I have now computed maximum zone-centre phonon frequency without LO shift, minimum optical phonon frequency and volume per atom for 12 crystals of space group P-4m2 with PBEsol, running Quantum ESPRESSO 7.5, and the results are collected in the following table.

| crystal | max. phonon at Γ, no LO shift (cm⁻¹) | min. optical phonon at Γ (cm⁻¹) | volume per atom (Å³) |
|---|---|---|---|
| Al2CS | 718.01 | 219.58 | 15.2 |
| GaAl3N4 | 814.60 | 182.77 | 10.7 |
| KNaZrN2 | 577.33 | 74.86 | 19.3 |
| In2AsN | 403.10 | 71.06 | 21.2 |
| Li2TaSe2 | 506.26 | 67.77 | 19.8 |
| RbTiCuN2 | 538.34 | 67.06 | 16.3 |
| Zn2TeS | 264.57 | 66.72 | 23.3 |
| Al4Sb3As | 345.92 | 56.04 | 27.5 |
| ZnCd3S4 | 301.84 | 46.10 | 23.3 |
| ZrHf3O8 | 662.31 | 39.54 | 11.0 |
| Hf3SnO8 | 675.48 | -59.20 | 11.1 |
| KLiH2S2 | 2525.33 | -214.09 | 19.3 |

Of the crystals in the table, Al4Sb3As has the largest volume per atom (27.5 Å³) and GaAl3N4 the smallest volume per atom (10.7 Å³). I see a general tendency for a higher maximum zone-centre phonon frequency without LO shift to go with a smaller volume per atom. The trend fails for KLiH2S2 and ZrHf3O8. KLiH2S2 leads in maximum zone-centre phonon frequency without LO shift, 2525.33 cm⁻¹ to 662.31 cm⁻¹, and yet its volume per atom of 19.3 Å³ is larger than the 11.0 Å³ of ZrHf3O8. In the table of phonon frequencies, I list imaginary frequencies as negative numbers. A negative entry therefore means that the structure is not stable in this form.